## The Fermi velocity, volume per atom and band gap of crystals that contain lanthanum from calculations

The table lists the Fermi velocity, volume per atom and band gap of 8 crystals that contain lanthanum. We calculate all values with optB88-vdW in SIESTA 5.4.2.

| crystal | structure | mean Fermi velocity (×10⁵ m/s) | volume per atom (Å³) | band gap (eV) |
|---|---|---|---|---|
| LaIn | CsCl type | 3.35 | 31.018 | 0.000 |
| LaMg | CsCl type | 3.77 | 30.686 | 0.000 |
| LaCd | CsCl type | 3.33 | 29.663 | 0.000 |
| LaAg | CsCl type | 4.47 | 27.341 | 0.000 |
| La2AuPt | Amm2 | 4.67 | 26.514 | 0.000 |
| LaS | rock salt | 6.85 | 25.761 | 0.000 |
| LaAlSi | P-6m2 | 4.09 | 23.332 | 0.000 |
| LaCu2 | P6/mmm | 5.40 | 20.772 | 0.000 |

LaIn has the largest volume per atom in the table (31.018 Å³), and LaCu2 has the smallest volume per atom (20.772 Å³). The Fermi velocity and the volume per atom mostly move in opposite directions: a higher Fermi velocity usually comes with a smaller volume per atom. The trend breaks for La2AuPt and LaAlSi. Although the Fermi velocity of La2AuPt is higher (4.67 ×10⁵ m/s, compared with 4.09 ×10⁵ m/s for LaAlSi), the volume per atom of La2AuPt is larger (26.514 Å³, compared with 23.332 Å³).